Calculations with PBEsol in GPAW 26.7.0 gave the substitution energy and distance to the site's neighbours of 9 point defects in crystals that contain tungsten, which the table reports.

```
crystal    crystal structure                                                               defect  substitution energy (eV)  mean distance to neighbours (Å)
NbWC                  P4/nmm                                           Ta-doped, cell of 24 atoms                    -0.039                             2.22
Ta2NbWC4                P3m1                                           Zr-doped, cell of 32 atoms                    -0.269                             2.28
WSi2                  I4/mmm  Mo-doped, −3.6% biaxial strain in the (001) plane, cell of 27 atoms                    -0.532                             2.57
WSiGe                   I4mm                                           Al-doped, cell of 27 atoms                     0.053                             2.68
TaWSi2Ge2               Amm2                                           Al-doped, cell of 36 atoms                    -0.034                             2.70
NbAl6W                  Cmmm                                           Zn-doped, cell of 32 atoms                    -0.214                             2.79
WGe2                  I4/mmm                                           Bi-doped, cell of 27 atoms                     2.547                             2.81
WMoSi4              I4_1/amd                                           Pb-doped, cell of 24 atoms                     7.769                             2.81
Ti2Al9W               P4/mmm                                           Ta-doped, cell of 24 atoms                     0.886                             2.81
```

The substitution energy and the distance to the site's neighbours tend to rise together: where the substitution energy is higher, the distance to the site's neighbours is mostly larger as well. Ta-doped NbWC and Mo-doped WSi2 depart from this tendency. The substitution energy of Ta-doped NbWC is higher (-0.039 eV against -0.532 eV), but its distance to the site's neighbours is smaller (2.22 Å against 2.57 Å). Splitting the table gives 3 crystals that contain niobium, with a mean distance to the site's neighbours of 2.43 Å. The other crystals average 2.73 Å.

Defect energies are given for neutral defects, with atoms exchanged with the pure elements.